The table lists volume per atom, density and electron mean free path at 300 K for 17 crystals of two elements. All values were calculated with r2SCAN in the unnamed plane-wave code.

| crystal | structure | volume per atom (Å³) | density (g/cm³) | electron mean free path at 300 K (nm) |
|---|---|---|---|---|
| V7Rh | Im-3m | 13.178 | 7.24 | 2.59 |
| Ti3Al | Pmmn | 16.634 | 4.26 | 2.64 |
| LaIn2 | Imma | 28.462 | 7.17 | 3.03 |
| VAs | NiAs type | 15.092 | 6.92 | 4.64 |
| CuPt3 | P4/mmm | 14.377 | 18.73 | 5.70 |
| Ti4C3 | Cmmm | 11.508 | 4.69 | 6.91 |
| TiRh7 | Fm-3m | 13.808 | 11.55 | 7.49 |
| CuW3 | Cu3Au type | 14.813 | 17.24 | 7.75 |
| TaGe | P2_13 | 16.667 | 12.63 | 8.45 |
| ScAl | CsCl type | 19.128 | 3.12 | 13.56 |
| InCu2 | P4/nmm | 15.496 | 8.64 | 13.87 |
| InPd5 | R32 | 15.628 | 11.46 | 16.12 |
| Ta3B2 | P4/mbm | 12.571 | 14.91 | 17.45 |
| LiMg | Cmme | 20.657 | 1.26 | 17.96 |
| Mg2Zn | antifluorite | 21.991 | 2.87 | 18.01 |
| Ir2P | antifluorite | 14.231 | 16.16 | 24.35 |
| TiW7 | Im-3m | 15.836 | 17.49 | 24.39 |

The electron mean free path at 300 K ranges from 2.59 nm for V7Rh to 24.39 nm for TiW7. No clear link between the volume per atom and the electron mean free path at 300 K appears in these data. The volume per atom hardly separates CuPt3 (14.377 Å³) from Ir2P (14.231 Å³). The electron mean free path at 300 K does, at 5.70 nm against 24.35 nm.